### Minimum direct gaps of crystals that contain germanium

The 9 crystals that contain germanium in the table below were treated with G0W0@PBEsol in VASP 6.6.1, and their calculated minimum direct gaps are listed. The geometries were taken from earlier relaxations performed with PBEsol. It should be borne in mind that the mean atomic mass is determined by the formula and not by the calculations.

```
crystal            mean atomic mass (u)  minimum direct gap (eV)
GeO2 (Fd-3m)                      34.88                      6.1
GeO2 (P3_221)                     34.88                      6.0
HfSi2GeO8 (Cmm2)                  36.27                      4.9
GeC (zinc blende)                 42.32                      4.4
Si5GeC6 (P3m1)                    23.76                      4.0
Hf2SiGeO8 (P2/m)                  48.81                      3.6
SiGe (R-3m)                       50.36                      1.5
SiGe (Pmma)                       50.36                      1.0
GeTe (rock salt)                 100.11                      0.1
```

At 6.1 eV, the minimum direct gap of GeO2 (Fd-3m) is the largest in the set. The smallest value, 0.1 eV, belongs to GeTe. Broadly speaking, the minimum direct gap and the mean atomic mass move in opposite directions: where the former is larger, the latter is usually lower. This tendency is not without exceptions. HfSi2GeO8 has a larger minimum direct gap than Si5GeC6 (4.9 eV against 4.0 eV), yet its mean atomic mass is higher (36.27 u against 23.76 u). Separating the table into the 4 crystals that contain oxygen and the others gives mean minimum direct gaps of 5.2 eV and 2.2 eV respectively.